The lattice parameter a and estimated Vickers hardness of 11 crystals of space group C222 that contain arsenic were obtained from GFN1-xTB calculations performed with tblite and are collected in the table.

| crystal | a (Å) | estimated Vickers hardness (GPa) |
|---|---|---|
| Al4Ga2SbAs4P | 5.6795 | 4 |
| B6SbAsP4 | 4.6862 | 18 |
| Al6SbAsP4 | 5.6083 | 5 |
| In3AsP2 | 6.0041 | 3 |
| Al6AsP5 | 5.5576 | 6 |
| Al2Ga4As5P | 5.6900 | 5 |
| Al2Ga3InAs6 | 5.7095 | 4 |
| AlGa2As3 | 5.7105 | 4 |
| Al4GaInAs6 | 5.6928 | 3 |
| In6AsP5 | 5.9886 | 4 |
| In3As2P | 6.0390 | 3 |

- Where the lattice parameter a is larger, the estimated Vickers hardness is mostly lower.
- In6AsP5 goes against this: its lattice parameter a is larger than that of Al4GaInAs6 (5.9886 Å against 5.6928 Å), yet its estimated Vickers hardness is higher (4 GPa against 3 GPa).
- The 3 crystals that contain antimony have a mean lattice parameter a of 5.3247 Å, while the mean for the others is 5.7990 Å.